# Values of minimum direct gap and mean nearest-neighbour distance across crystals that contain silicon

We report the calculated minimum direct gap and mean nearest-neighbour distance of 10 crystals that contain silicon. All values come from r2SCAN+rVV10 runs in VASP 6.6.1.

```
crystal               minimum direct gap (eV)  mean nearest-neighbour distance (Å)
SiGe7 (Cm)                               0.22                                2.425
TiSiO4 (F-43m)                           4.79                                1.648
OsSi (P2_13)                             0.68                                2.376
SiGe2SnO8 (Immm)                         2.85                                1.845
HfSiC2 (P6_3mc)                          1.35                                1.963
Ru2SiGe (P2_1)                           0.33                                2.413
Mg2Si (antifluorite)                     2.46                                2.736
ZnCuAgSiSe4 (I-4)                        0.72                                2.373
Si2CO2 (I-4m2)                           3.28                                1.709
SiGe3 (P-3m1)                            0.57                                2.405
```

Crystals with a larger minimum direct gap tend to have a smaller mean nearest-neighbour distance. Compared with OsSi, Mg2Si has a larger minimum direct gap, 2.46 eV against 0.68 eV, and nevertheless a larger mean nearest-neighbour distance, 2.736 Å against 2.376 Å. A mean minimum direct gap of 3.64 eV is found for the 3 crystals that contain oxygen, against 0.90 eV for all others.